Worked example: band gaps of crystals of space group R3m

Using r2SCAN+D3(BJ)-ATM as implemented in the unnamed code, the band gaps were calculated for 6 crystals of space group R3m. The results are shown below. The crystal structures used here had been relaxed beforehand with PBE. The mean atomic mass in the table is simply derived from the formula of each crystal.

| crystal | mean atomic mass (u) | band gap (eV) |
|---|---|---|
| LiSiGe | 35.88 | 0.0 |
| In2CO | 64.41 | 0.0 |
| Ga5As4P | 67.93 | 0.8 |
| GaIn4P5 | 68.39 | 0.7 |
| AlInAs2 | 72.91 | 0.9 |
| CsKPtBr3Cl3 | 79.24 | 1.9 |

Crystals with a larger band gap mostly have a higher mean atomic mass as well. Not every pair follows this. Although Ga5As4P has a larger band gap than GaIn4P5 (0.8 eV against 0.7 eV), its mean atomic mass is lower (67.93 u against 68.39 u).